### Calculated formation energy and density of states near the Fermi level of crystals that contain silver

The table lists the formation energy and density of states near the Fermi level of 18 crystals that contain silver, calculated with r2SCAN in GPAW. The mean atomic mass is independent of the calculations, being determined by the formula.

```
crystal	structure	mean atomic mass (u)	formation energy (eV/atom)	DOS within 0.2 eV of the Fermi level (states/eV per atom)
AlCoAg	half-Heusler	64.59	0.534	1.0
NbAg	R-3m	100.39	0.306	0.8
Ag8S	F-43m	99.45	0.250	0.2
CoCuAgIr	P3m1	105.64	0.162	0.6
Ag3Sb	Pmm2	111.34	0.114	0.3
NiAg9	P-6m2	102.95	0.090	0.4
CuAgSn	I4/mmm	96.71	0.086	0.3
InCuAg4Sn2	Pm	105.91	0.079	0.3
NiAg2Sn	P4/nmm	98.29	0.027	0.4
InNiAg	P3m1	93.79	0.023	0.5
In3Ag2	P-3m1	112.04	-0.009	0.4
AlAg8	I4/mmm	98.88	-0.015	0.3
InCu2AgAu2	I4mm	123.95	-0.025	0.3
LiAg3Pd2H4	Amm2	54.74	-0.049	0.1
Al3CuAg	P3m1	50.47	-0.052	0.2
Ag2Se	Cmce	98.24	-0.085	0.0
AlAgAu	R3m	110.61	-0.128	0.3
Li2AgP	P6_3/mmc	38.18	-0.541	0.1
```

Ordered by density of states near the Fermi level, the crystals fall roughly into the same order of formation energy. In3Ag2 is an exception: its density of states near the Fermi level is higher than that of Ag8S (0.4 states/eV per atom against 0.2 states/eV per atom), yet its formation energy is lower (−0.009 eV/atom against 0.250 eV/atom). The lowest formation energy, −0.541 eV/atom, belongs to Li2AgP, and the highest, 0.534 eV/atom, to AlCoAg.